# Crystals that contain arsenic: minimum optical phonon frequency, maximum zone-centre phonon frequency without LO shift and formation energy

In the table below, 8 crystals that contain arsenic are listed together with their minimum optical phonon frequency, maximum zone-centre phonon frequency without LO shift and formation energy, which were calculated with SevenNet-l3i5 using SevenNet.

| crystal | structure | min. optical phonon at Γ (cm⁻¹) | max. phonon at Γ, no LO shift (cm⁻¹) | formation energy (eV/atom) |
|---|---|---|---|---|
| Li2Hg2Sn2Sb3As | Fmm2 | -38 | 222 | -0.13 |
| Ga7As5N2 | R3m | 28 | 466 | -0.14 |
| Cu2As2O7 | C2 | 56 | 817 | -0.90 |
| VNiAs | half-Heusler | 141 | 212 | -0.24 |
| In2AsP | R3m | 52 | 314 | -0.23 |
| Al5Sb3As2 | I-4m2 | 49 | 331 | -0.28 |
| KLi2AsO4 | I-42m | 147 | 748 | -1.82 |
| Al3As2P | P3m1 | 69 | 415 | -0.55 |

The highest formation energy in the table is found for Li2Hg2Sn2Sb3As (-0.13 eV/atom), the lowest for KLi2AsO4 (-1.82 eV/atom). Crystals with a higher formation energy mostly have a lower minimum optical phonon frequency. VNiAs and Cu2As2O7 run against this tendency. Although VNiAs has the higher formation energy (-0.24 eV/atom, compared with -0.90 eV/atom for Cu2As2O7), its minimum optical phonon frequency of 141 cm⁻¹ is higher than the 56 cm⁻¹ of Cu2As2O7. Imaginary phonon frequencies are reported in the table as negative values and are taken to mean that the structure, as given, is not stable.